Using the unnamed code at the PBEsol level, we have calculated the phonon-limited resistivity at 300 K and density of 9 crystals that contain lithium. The results are collected in the table below.

| crystal | structure | resistivity from phonons at 300 K (μΩ cm) | density (g/cm³) |
|---|---|---|---|
| LiMg | Cmme | 7 | 1.277 |
| LiMg | P4/mmm | 7 | 1.305 |
| Li2ZnAl | Pmma | 7 | 3.015 |
| Li3Zn2 | R-3m | 14 | 3.449 |
| Li5Cd2 | R-3m | 16 | 3.480 |
| Li5Sn2 | R-3m | 16 | 3.676 |
| LiInSn | half-Heusler | 17 | 5.992 |
| LiAg | I4_1/amd | 6 | 6.135 |
| LiPd | WC type | 4 | 6.971 |

Across the table, the phonon-limited resistivity at 300 K spans from 4 μΩ cm in LiPd up to 17 μΩ cm in LiInSn. The density and the phonon-limited resistivity at 300 K do not appear to be related in any systematic way here.